Calculated volume per atom and density for crystals that contain iridium

We calculated the volume per atom and density of 12 crystals that contain iridium with PBEsol. The calculations were run in VASP, and the results are collected in the table below.

```
crystal            volume per atom (Å³)  density (g/cm³)
BaIrPbO4 (I4mm)                  14.463             9.85
IrRuGe (P4/nmm)                  14.700            13.78
Al8NiRhIr2 (C222)                15.398             6.85
Co6Ir (Cmcm)                     11.730            11.04
Sr3ZnIrO6 (R-3c)                 13.440             6.92
Cu7Ir (P-6m2)                    13.000            10.17
IrSbTe (Pca2_1)                  21.882            11.17
La2IrSn4 (Amm2)                  26.101             8.59
Cu6PtIr (P-6m2)                  12.253            13.02
LaIr3 (R-3m)                     18.147            16.37
Al4Ni2PtIr (Pmm2)                12.855             9.89
Ir3W (P6_3/mmc)                  14.331            22.03
```

The highest density in the table belongs to Ir3W (22.03 g/cm³). The lowest density belongs to Al8NiRhIr2 (6.85 g/cm³). Sorting the table by the density leaves the volume per atom without any clear pattern. All densities here follow from one relation: the mean atomic mass over the volume per atom. If the mass is in u and the volume in Å³, the factor 1.6605 converts the result to g/cm³. Co6Ir and IrSbTe have nearly the same density (11.04 g/cm³ and 11.17 g/cm³), but clearly different volumes per atom: 11.730 Å³ and 21.882 Å³.